The table lists mean nearest-neighbour distance, elastic constant C11 and band gap for 13 crystals of space group P3m1, calculated with PBE+D3(BJ) in VASP 6.6.1.

```
crystal,mean nearest-neighbour distance (Å),C11 (GPa),band gap (eV)
ZrAsBr,2.6856,91.4,1.33
Zn2PCl,2.3372,90.8,0.00
CuAsPCl,2.4607,99.2,0.28
Cd2BrCl3,2.6825,53.6,2.86
TaPbPCl,2.5404,139.9,0.00
Zn2PI,2.4069,95.4,0.81
ZrHfSn2S8,2.5629,132.9,0.94
Sn2I3Br,3.1260,27.2,1.69
NbSnSe2S2,2.5845,129.9,0.00
Bi2Te2ICl,3.0526,47.3,1.01
BeCdSeS,2.2780,83.6,0.98
ReMoTe2S2,2.5056,157.0,0.00
HfTeSe,2.7325,88.8,0.00
```

Crystals with a larger band gap mostly have a lower elastic constant C11. An exception: the band gap of ZrHfSn2S8 is larger than that of Zn2PCl (0.94 eV against 0.00 eV), whereas its elastic constant C11 is higher (132.9 GPa against 90.8 GPa).

As is usual for PBE+D3(BJ), the calculated band gaps tend to fall below measured values.